## Crystals of four elements: mean nearest-neighbour distance, elastic constant C12 and transverse speed of sound

The table below lists the mean nearest-neighbour distance, elastic constant C12 and transverse speed of sound of 13 crystals of four elements, calculated with PET-OMAD-S in UPET.

```
crystal,structure,mean nearest-neighbour distance (Å),C12 (GPa),transverse speed of sound (km/s)
Na2TiWO6,R3,1.963,81.5,2.969
ScVNO,R3m,2.088,129.3,4.830
Sc2AlInN4,P4/mmm,2.103,81.9,4.881
Si4Ge3Pb2C3,P3m1,2.158,60.9,2.858
Zr2Ta2CN,P3m1,2.203,95.2,2.714
Ga8SbP5N2,R3m,2.217,64.0,2.776
Hf2NbC2N,P3m1,2.239,133.7,3.773
YSc2InN4,I4/mmm,2.292,91.0,4.457
Al2GaInP4,P-42m,2.392,60.7,3.296
AlGa3InAs5,R3m,2.470,38.9,2.545
AlCd2AgSe4,I-42m,2.488,47.5,1.772
CdHgSeS,P3m1,2.559,47.5,1.457
LuScBiSb,R3m,2.952,35.5,1.623
```

A higher elastic constant C12 mostly goes with a higher transverse speed of sound in this table. The trend does not hold for every pair. Zr2Ta2CN has the higher elastic constant C12 (95.2 GPa against 60.7 GPa), yet its transverse speed of sound is lower than that of Al2GaInP4 (2.714 km/s against 3.296 km/s).